**Crystals of space group I-42d compared by minimum direct gap and Debye temperature**

Here we look at 8 crystals of space group I-42d. For each one, the minimum direct gap and Debye temperature were computed with PBEsol, using the unnamed plane-wave code, and the results are collected in the table.

| crystal | minimum direct gap (eV) | elastic Debye temperature (K) |
|---|---|---|
| LiAlTe2 | 2.249 | 189 |
| GeO2 | 4.023 | 288 |
| ScAgSe2 | 1.901 | 133 |
| BeGeN2 | 3.166 | 851 |
| LiGaTe2 | 1.740 | 177 |
| LiInTe2 | 1.468 | 153 |
| CO2 | 8.069 | 1051 |
| MgSiN2 | 3.568 | 833 |

Of all the crystals listed, CO2 has the largest minimum direct gap and LiInTe2 the smallest minimum direct gap, with 8.069 eV and 1.468 eV. As a rough rule, crystals with a larger minimum direct gap also tend to have a higher Debye temperature. Not every pair follows this rule. GeO2 has a larger minimum direct gap than BeGeN2 (4.023 eV against 3.166 eV), yet its Debye temperature is lower: 288 K against 851 K. Splitting the table helps here. Crystals that contain tellurium, 3 in all, average 1.819 eV in minimum direct gap, and the rest average 4.145 eV.